# Crystals that contain chromium: volume per atom and density

Below are 15 crystals that contain chromium with their volume per atom and density. All values are calculated: PBEsol, run in VASP.

```
crystal              volume per atom (Å³)  density (g/cm³)
ScCrInC (P-6m2)                     14.78             6.28
HfNbCr2Mo4 (P4/mmm)                 15.01            10.50
Cr2WB3 (Cmcm)                        8.94             9.92
Ca3CrReSe7 (I4mm)                   23.95             5.26
CrMoCN (Cm)                          9.46             7.64
MgCrPCl (Pmm2)                      22.09             2.68
TaCrP8 (C2)                         15.75             5.07
CrMo2N3 (R32)                        9.21             8.59
CrSnPb2S6 (Amm2)                    25.39             5.09
ZrCr2CN2 (I4mm)                      9.85             6.61
CrW3O12 (I4mm)                      13.55             6.09
CrAlWN3 (R32)                        8.92             9.46
Ta3Nb2CrN6 (P3)                     10.88            11.00
Nb2CrCo3 (P6_3/mmc)                 12.46             9.21
CrWS6 (P4/mmm)                      23.58             3.77
```

A larger volume per atom tends to go with a lower density, though not in every case. One exception: HfNbCr2Mo4 has a larger volume per atom than CrMoCN, 15.01 Å³ against 9.46 Å³, but its density is higher, 10.50 g/cm³ against 7.64 g/cm³. The larger volume per atom of HfNbCr2Mo4 does not make it the less dense of the two. The mean atomic mass is 95 u for HfNbCr2Mo4 and 43 u for CrMoCN, and this heavier mass is what makes HfNbCr2Mo4 denser. Compare ScCrInC and HfNbCr2Mo4: volume per atom 14.78 Å³ and 15.01 Å³, nearly equal. Density 6.28 g/cm³ and 10.50 g/cm³, clearly apart. The 5 crystals that contain nitrogen have a mean volume per atom of 9.66 Å³. The others average 17.55 Å³. The volume per atom is largest for CrSnPb2S6, with 25.39 Å³, and smallest for CrAlWN3, with 8.92 Å³.

Whether each of these crystals can be made is open. Calculations of this kind do not answer it, and some crystals are purely theoretical.